The elastic constant C11, Poisson's ratio, shear modulus and minimum direct gap of 11 crystals of two elements are listed in the table below. All values were calculated with r2SCAN+D3(BJ) in GPAW.

```
crystal     structure  C11 (GPa)  Poisson's ratio  shear modulus (GPa)  minimum direct gap (eV)
CdI2         P4_2/nmc         32           0.3075                 5.86                      2.6
SnBr4           P-43m         10           0.2205                 4.11                      2.4
Rb2Te    antifluorite         21           0.3213                 5.41                      2.6
SrTe        rock salt         89           0.2381                23.35                      2.9
CsCl        CsCl type         39           0.2427                12.52                      5.9
AuCl         P4_2/ncm         28           0.3642                 6.25                      2.1
AgCl        rock salt         82           0.4282                 8.38                      3.6
SiSe2           I-42d         54           0.2298                18.50                      2.8
CsI         CsCl type         26           0.2394                 8.42                      4.7
ZnCl2        P4_2/nmc         65           0.2818                11.09                      4.5
SnCl4           P-43m         13           0.2230                 5.11                      3.4
```

Crystals with a higher elastic constant C11 tend to have a higher shear modulus as well. The tendency does not hold for AgCl and CsCl. With an elastic constant C11 of 82 GPa, AgCl exceeds CsCl (39 GPa), but its shear modulus, 8.38 GPa, is lower than that of CsCl, 12.52 GPa. The tendency is also broken by CdI2 and CsI. The elastic constant C11 of CdI2 (32 GPa) is higher than that of CsI (26 GPa), but the shear modulus of CdI2 (5.86 GPa) is lower than the 8.42 GPa reported for CsI. The shear modulus is highest for SrTe (23.35 GPa) and lowest for SnBr4 (4.11 GPa).